I ran PET-OMAD-S+D3(BJ) calculations in UPET 0.3.1 for 14 crystals of two elements and collected their minimum optical phonon frequency and volume per atom in the table below. I did not calculate the mean atomic mass. It is fixed by the formula of each crystal.

```json
[
  {"crystal": "OsGe", "structure": "P2_13", "mean atomic mass (u)": 131.43, "min. optical phonon at Γ (cm⁻¹)": 87, "volume per atom (Å³)": 14.03},
  {"crystal": "Sb2Se3", "structure": "R-3m", "mean atomic mass (u)": 96.09, "min. optical phonon at Γ (cm⁻¹)": 55, "volume per atom (Å³)": 24.82},
  {"crystal": "Sb2S3", "structure": "R-3m", "mean atomic mass (u)": 67.94, "min. optical phonon at Γ (cm⁻¹)": 55, "volume per atom (Å³)": 22.32},
  {"crystal": "Sn3N4", "structure": "P6_3/m", "mean atomic mass (u)": 58.88, "min. optical phonon at Γ (cm⁻¹)": -271, "volume per atom (Å³)": 16.30},
  {"crystal": "Sn3N4", "structure": "I-43d", "mean atomic mass (u)": 58.88, "min. optical phonon at Γ (cm⁻¹)": 69, "volume per atom (Å³)": 14.27},
  {"crystal": "GaN", "structure": "wurtzite", "mean atomic mass (u)": 41.87, "min. optical phonon at Γ (cm⁻¹)": 131, "volume per atom (Å³)": 11.19},
  {"crystal": "ZrO2", "structure": "I4_1/amd", "mean atomic mass (u)": 41.07, "min. optical phonon at Γ (cm⁻¹)": 115, "volume per atom (Å³)": 13.98},
  {"crystal": "SrC2", "structure": "C2/c", "mean atomic mass (u)": 37.21, "min. optical phonon at Γ (cm⁻¹)": 69, "volume per atom (Å³)": 18.05},
  {"crystal": "GeO2", "structure": "I4_1/amd", "mean atomic mass (u)": 34.88, "min. optical phonon at Γ (cm⁻¹)": 196, "volume per atom (Å³)": 10.35},
  {"crystal": "NiO2", "structure": "P-3m1", "mean atomic mass (u)": 30.23, "min. optical phonon at Γ (cm⁻¹)": 482, "volume per atom (Å³)": 9.75},
  {"crystal": "TiO2", "structure": "P3_221", "mean atomic mass (u)": 26.62, "min. optical phonon at Γ (cm⁻¹)": 30, "volume per atom (Å³)": 19.33},
  {"crystal": "V2O5", "structure": "P2_1/m", "mean atomic mass (u)": 25.98, "min. optical phonon at Γ (cm⁻¹)": 99, "volume per atom (Å³)": 10.94},
  {"crystal": "MgC2", "structure": "C2/c", "mean atomic mass (u)": 16.11, "min. optical phonon at Γ (cm⁻¹)": 90, "volume per atom (Å³)": 11.58},
  {"crystal": "N2O", "structure": "Pnma", "mean atomic mass (u)": 14.67, "min. optical phonon at Γ (cm⁻¹)": -76, "volume per atom (Å³)": 15.94}
]
```

The minimum optical phonon frequency ranges from -271 cm⁻¹ for Sn3N4 (P6_3/m) to 482 cm⁻¹ for NiO2. As a rule in this table, a larger volume per atom goes together with a lower minimum optical phonon frequency. An exception is Sb2Se3: its volume per atom is larger than that of Sn3N4 (P6_3/m) (24.82 Å³ against 16.30 Å³), yet its minimum optical phonon frequency is higher (55 cm⁻¹ against -271 cm⁻¹). Likewise, Sb2S3 does not follow the trend when set against N2O: with 22.32 Å³ its volume per atom is larger than the 15.94 Å³ of N2O, and still its minimum optical phonon frequency is higher (55 cm⁻¹ vs. -76 cm⁻¹). The 4 crystals that contain nitrogen have a mean minimum optical phonon frequency of -37 cm⁻¹, the others one of 128 cm⁻¹.

For the phonons I wrote imaginary frequencies as negative values. If a structure has even one of these, it is not stable in the form given.